## Elastic constant C11, band gap and longitudinal speed of sound for crystals that contain hydrogen

The table below lists the elastic constant C11, band gap and longitudinal speed of sound of 13 crystals that contain hydrogen, calculated with PBEsol in Quantum ESPRESSO 7.5.

| crystal | C11 (GPa) | band gap (eV) | longitudinal speed of sound (km/s) |
|---|---|---|---|
| CoH (rock salt) | 407.5 | 0.0 | 7.08 |
| NbH2 (fluorite) | 288.0 | 0.0 | 6.66 |
| SrGaSiH (P3m1) | 155.4 | 0.3 | 5.21 |
| SrAlSiH (P3m1) | 152.2 | 0.4 | 5.89 |
| SrGa2H2 (P-3m1) | 142.9 | 0.0 | 4.74 |
| BaAlSiH (P3m1) | 136.1 | 0.6 | 5.25 |
| Ba2HN (R-3m) | 75.2 | 0.9 | 3.55 |
| BaPH (R3m) | 67.1 | 0.6 | 3.94 |
| LiPbH3 (cubic perovskite) | 64.4 | 0.0 | 3.37 |
| Na2GaH4ClO4 (P4/nmm) | 50.4 | 4.1 | 4.67 |
| NaH (rock salt) | 48.1 | 3.6 | 5.96 |
| H4BrN (P-43m) | 41.9 | 4.2 | 3.92 |
| KHBr2 (I4/mcm) | 27.1 | 4.4 | 2.75 |

As a rule, though not without exceptions, a higher elastic constant C11 goes together with a higher longitudinal speed of sound in this table. One departure from the trend: SrGa2H2 has a higher elastic constant C11 than NaH (142.9 GPa versus 48.1 GPa), while its longitudinal speed of sound is lower (4.74 km/s versus 5.96 km/s). At the upper end of the longitudinal speed of sound values is CoH with 7.08 km/s. At the lower end is KHBr2 with 2.75 km/s.